Table of volume per atom and formation energy for crystals of three elements

This table gives volume per atom and formation energy for 13 crystals of three elements. The values are not measured. They were calculated with SevenNet-0, using SevenNet 0.13.0. Only the mean atomic mass does not come from the calculations. It is computed from the formula.

\begin{tabular}{lrrrr}
\hline
crystal & structure & volume per atom (Å³) & mean atomic mass (u) & formation energy (eV/atom) \\
\hline
CsSnI3 & cubic perovskite & 49.5 & 126 & -1.090 \\
MgZrHf2 & Pmm2 & 22.4 & 118 & 0.065 \\
YAlIr & Imma & 18.5 & 103 & -0.900 \\
TiCu2Pt & F-43m & 13.9 & 93 & -0.457 \\
LaRu3Si2 & P6/mmm & 16.9 & 83 & -0.685 \\
CePd2Si2 & I4/mmm & 17.8 & 82 & -0.919 \\
CrCo10W & Cm & 11.2 & 69 & 0.000 \\
ZrNi4As2 & P4\_2/mnm & 13.5 & 68 & -0.552 \\
GeSnO4 & Pnc2 & 11.0 & 43 & -1.616 \\
AlInO3 & Cm & 11.8 & 38 & -2.192 \\
YAlO3 & P3m1 & 12.8 & 33 & -3.023 \\
Ti4CN3 & R-3m & 9.7 & 31 & -1.589 \\
MgTiO3 & P4mm & 13.0 & 24 & -2.772 \\
\hline
\end{tabular}

Among these crystals, the formation energy ranges from -3.023 eV/atom for YAlO3 to 0.065 eV/atom for MgZrHf2. Crystals with a higher mean atomic mass mostly have a higher formation energy as well. This is a tendency, not a strict rule. The tendency does not hold for CsSnI3 and CrCo10W. For CsSnI3, the mean atomic mass is 126 u and the formation energy is -1.090 eV/atom. For CrCo10W, they are 69 u and 0.000 eV/atom. So CsSnI3 has the higher mean atomic mass but the lower formation energy.